### Crystals that contain gallium and their calculated band gaps

The table lists the band gaps of 19 crystals that contain gallium, calculated with mBJ in VASP 6.6.1. Prior to these calculations, all structures were relaxed using PBE. Unlike the other columns, the mean atomic mass is determined by the formula alone.

| crystal | structure | mean atomic mass (u) | band gap (eV) |
|---|---|---|---|
| GaInSb2 | Pmn2_1 | 107.0 | 0.2 |
| GaIn3Te4 | I422 | 115.6 | 0.2 |
| GaIn5As5P | Cm | 87.5 | 0.5 |
| GaCuTeSe | Cc | 85.0 | 0.8 |
| GaBAs2 | P-4m2 | 57.6 | 1.1 |
| NbGaSn2O6 | P4/mmm | 49.6 | 1.3 |
| GaP | R-3m | 50.3 | 1.5 |
| AlGaIn2N4 | Pmm2 | 47.8 | 1.6 |
| Lu2AlGa2N5 | I4mm | 58.6 | 2.0 |
| YSc2Al2GaN6 | C2 | 32.2 | 2.2 |
| Sc2AlGaN4 | Pmm2 | 30.3 | 2.3 |
| ScAlGa2N4 | R3m | 33.4 | 2.4 |
| Sc2GaIn2N5 | R3m | 45.9 | 2.6 |
| GaIn2BiO6 | R3 | 60.4 | 3.3 |
| GaInO3 | P6_3/mmc | 46.5 | 3.5 |
| YAlGaN3 | Cm | 37.9 | 3.5 |
| Al2GaBN4 | Pmm2 | 23.8 | 3.9 |
| AlGaBN3 | P3m1 | 24.9 | 4.1 |
| Ga2O3 | P-3m1 | 37.5 | 4.6 |

A larger band gap is, for the most part, accompanied by a lower mean atomic mass. The tendency does not hold for GaIn2BiO6 and AlGaIn2N4. Although GaIn2BiO6 has a larger band gap (3.3 eV, against 1.6 eV for AlGaIn2N4), its mean atomic mass of 60.4 u is higher than the 47.8 u of AlGaIn2N4.